# Calculated density of states near the Fermi level and volume per atom for crystals of two elements

Calculated density of states near the Fermi level and volume per atom for 11 crystals of two elements. Method PBE, program VASP.

```
crystal               DOS within 0.2 eV of the Fermi level (states/eV per atom)  volume per atom (Å³)
Co3Ir (R-3m)                                                                1.3                12.142
CuRh (CsCl type)                                                            1.3                13.206
Ni4N (P-43m)                                                                0.9                10.787
Zr3N2 (R3m)                                                                 0.7                14.633
TiGa3 (P4/mmm)                                                              0.7                17.334
Ti2C (R-3m)                                                                 0.6                13.249
TaMo6 (Fmmm)                                                                0.5                16.112
Ge2Sn (P6/mmm)                                                              0.5                22.137
MgIn (P4/mmm)                                                               0.4                23.577
ScCu2 (I4/mmm)                                                              0.4                15.320
Hg2Pt (antifluorite)                                                        0.3                23.209
```

- Where the density of states near the Fermi level is higher, the volume per atom is mostly smaller.
- TiGa3 and ScCu2 go against the trend. Density of states near the Fermi level: 0.7 states/eV per atom and 0.4 states/eV per atom. Volume per atom: 17.334 Å³ and 15.320 Å³, so the volume per atom of TiGa3 is larger.
- The largest volume per atom belongs to MgIn (23.577 Å³) and the smallest to Ni4N (10.787 Å³).